**Calculated density of states near the Fermi level and Fermi velocity for crystals that contain palladium**

The table lists density of states near the Fermi level and Fermi velocity for 13 crystals that contain palladium, calculated with RPBE in GPAW. Structures were relaxed beforehand with PBEsol. Mean atomic mass comes from the formula, not from the calculations.

```
crystal	DOS within 0.2 eV of the Fermi level (states/eV per atom)	mean Fermi velocity (×10⁵ m/s)	mean atomic mass (u)
NiPdSiGe (P4mm)	0.298	6.319	66
MnCoNiPd (Pmm2)	0.756	2.978	70
FeCoNiPd (Pmmm)	0.668	3.532	70
FePd (P4/mmm)	0.612	4.850	81
CoPd (WC type)	0.985	3.417	83
MnNiPdPt (Pmmm)	0.866	3.366	104
FeNiPdPt (Pmmm)	0.812	3.288	104
CoNiPdPt (Pmmm)	1.314	2.823	105
NiPdPtRu (Pmmm)	1.497	3.033	115
PdTe (NiAs type)	0.488	6.050	117
CuAgPdBi (P3m1)	0.375	7.595	122
PdPtSnSb (P3m1)	0.442	7.106	135
PdBi (NiAs type)	0.472	8.636	158
```

A higher Fermi velocity tends to go with a lower density of states near the Fermi level in this set. CoPd and MnCoNiPd go against this: CoPd has the higher Fermi velocity (3.417 ×10⁵ m/s against 2.978 ×10⁵ m/s), yet its density of states near the Fermi level is higher, 0.985 states/eV per atom against 0.756 states/eV per atom. Calculations of this kind do not show whether all of these crystals can be made. Some of them exist only on paper.